Crystals that contain magnesium: calculated formation energy, band gap and volume per atom

The table below lists the formation energy, band gap and volume per atom of 10 crystals that contain magnesium, all calculated with PBE in Quantum ESPRESSO. With PBE, the calculated band gaps tend to come out smaller than the measured values. PBE usually gives volumes slightly larger than measured, and so densities that are slightly too low. A calculation of this kind does not establish that each crystal can be made, and some of these are known only on paper.

```
crystal               formation energy (eV/atom)  band gap (eV)  volume per atom (Å³)
MgZnSi2N4 (Pc)                            -0.987            3.4                 10.70
Mg3Zn2O5 (I4/mmm)                         -2.123            2.1                  9.85
Ca2MgMoO6 (I4/m)                          -2.621            2.4                 11.82
MgPdPt2N3F3 (Pm)                          -0.477            0.0                 13.75
Mg3Cd5O8 (Pm)                             -1.584            0.6                 15.01
LaMg2 (cubic Laves)                       -0.127            0.0                 28.30
MgZnCd2Se4 (I-4)                          -0.792            1.1                 27.38
MgCu2SiO4 (P-3m1)                         -1.304            0.0                 10.98
Cs2Mg3SeN2 (P6/mmm)                       -0.314            0.3                 33.43
MgCuN (half-Heusler)                       0.023            0.0                 11.39
```

Grouping by whether they contain zinc, we find a mean band gap of 2.2 eV for the 3 that do and 0.5 eV for those that do not. On the whole, crystals with a higher formation energy have a smaller band gap, though there are exceptions. Cs2Mg3SeN2 does not fit this tendency: its formation energy is higher than that of MgCu2SiO4 (-0.314 eV/atom against -1.304 eV/atom), yet its band gap is larger (0.3 eV against 0.0 eV). MgZnSi2N4 and Mg3Zn2O5 also fail to follow the pattern. The values -0.987 eV/atom and -2.123 eV/atom give MgZnSi2N4 the higher formation energy, but MgZnSi2N4 reaches a band gap of 3.4 eV, which is larger than the 2.1 eV of Mg3Zn2O5.